### Calculated band gaps for crystals that contain bismuth

GPAW 26.7.0 calculations with HSE06@PBE gave the band gaps of the 12 crystals that contain bismuth set out in the table. These runs used structures relaxed previously with PBEsol. Mean atomic masses are worked out from the formulae alone and are not part of the computed results.

| crystal | structure | band gap (eV) | mean atomic mass (u) |
|---|---|---|---|
| RbLiBi2O6 | R3 | 0.566 | 60.64 |
| PbBiClO2 | Cmcm | 2.958 | 96.73 |
| LaAl2BiO6 | Fm-3m | 3.812 | 49.78 |
| BiF3 | Pnma | 6.584 | 66.49 |
| KBiO3 | R-3c | 0.457 | 59.21 |
| KLiBi2O6 | R32 | 0.876 | 56.00 |
| Cs3BiSbBr9 | P3m1 | 2.753 | 103.47 |
| AlBiO3 | R-3c | 3.620 | 56.79 |
| NaBiS2 | Cccm | 1.348 | 74.02 |
| LuAl2BiO6 | Fm-3m | 4.001 | 53.39 |
| LaBiSe2O | P4/nmm | 0.924 | 104.37 |
| LiBiO3 | R-3 | 2.626 | 52.78 |

The band gap is largest for BiF3 (6.584 eV) and smallest for KBiO3 (0.457 eV). Band gap and mean atomic mass do not appear to be connected in any clear way across these crystals. Of the crystals listed, 3 contain aluminium. Their mean band gap is 3.811 eV, whilst the others come to 2.121 eV. These results do not establish that each crystal can be made. Some have only ever been proposed on paper.